# Minimum direct gaps of crystals that contain scandium: Calculated Values

The table lists the minimum direct gaps of 12 crystals that contain scandium, calculated with PBEsol in CP2K 2026.2. Structures come from a prior relaxation with r2SCAN. No calculation enters the mean atomic mass, which the formula alone fixes.

| crystal | mean atomic mass (u) | minimum direct gap (eV) |
|---|---|---|
| ScAlO3 (Imma) | 23.99 | 3.45 |
| Mg2Sc3AlO8 (R-3m) | 24.18 | 4.19 |
| Sc3Si2N3O4 (I-4m2) | 24.75 | 2.20 |
| Sc3AlO6 (R-3) | 25.78 | 4.18 |
| Sc3Ge2N3O4 (I-4m2) | 32.18 | 2.10 |
| ScAl2InN4 (P2/m) | 33.72 | 1.85 |
| Sc4InN5 (Immm) | 36.47 | 0.74 |
| Sc3AlCd2O8 (R-3m) | 36.76 | 2.41 |
| YScTaNbO8 (P2) | 44.64 | 3.85 |
| La2YScO6 (P-3m1) | 50.77 | 2.01 |
| LuScO3 (R-3c) | 53.58 | 2.88 |
| LuScTa2O8 (P2) | 59.15 | 4.09 |

The minimum direct gap and the mean atomic mass vary here without an evident connection. At 4.19 eV, the minimum direct gap of Mg2Sc3AlO8 is the largest in the set, and at 0.74 eV, that of Sc4InN5 is the smallest. Split by whether they contain nitrogen, the crystals differ in mean minimum direct gap: 1.72 eV for those 4, 3.38 eV for the others.